## Crystals that contain gallium compared by bulk modulus and Young's modulus

Calculations with MACE-MPA-0, run in MACE 0.3.16, supplied the bulk modulus and Young's modulus of the 9 crystals that contain gallium collected in the table below. The mean atomic mass listed in the table is not a result of the calculations. It follows directly from the chemical formula.

| crystal | structure | mean atomic mass (u) | bulk modulus (GPa) | Young's modulus (GPa) |
|---|---|---|---|---|
| Hf4AlGaPt2 | Pmmm | 150 | 140.05 | 129 |
| GaIn2Tl2Sb5 | Imm2 | 132 | 40.68 | 42 |
| MgGa6Ir6 | P6/mmm | 123 | 171.70 | 86 |
| GaIn2Sb3 | C222 | 111 | 43.59 | 52 |
| GaAuGeTe2Se2 | C2 | 107 | 28.61 | 36 |
| Al6GaInB4As12 | P1 | 54 | 72.42 | 84 |
| Al2GaSbN4 | Pm | 38 | 127.53 | 81 |
| Sc7Ga5Ge6O30 | P1 | 33 | 136.79 | 151 |
| YAl2GaO6 | R3 | 31 | 173.22 | 209 |

At one end of the range stands YAl2GaO6, whose bulk modulus of 173.22 GPa is the highest here. At the other end is GaAuGeTe2Se2, with 28.61 GPa. In most cases, the crystals with the higher Young's modulus are also the ones with the higher bulk modulus.

Not every crystal follows suit. Although Sc7Ga5Ge6O30 exceeds MgGa6Ir6 in Young's modulus, with 151 GPa against 86 GPa, its bulk modulus of 136.79 GPa is lower than that of MgGa6Ir6, which is 171.70 GPa. Averaged over the 3 crystals that contain indium, the bulk modulus comes to 52.23 GPa. The remaining crystals average 129.65 GPa.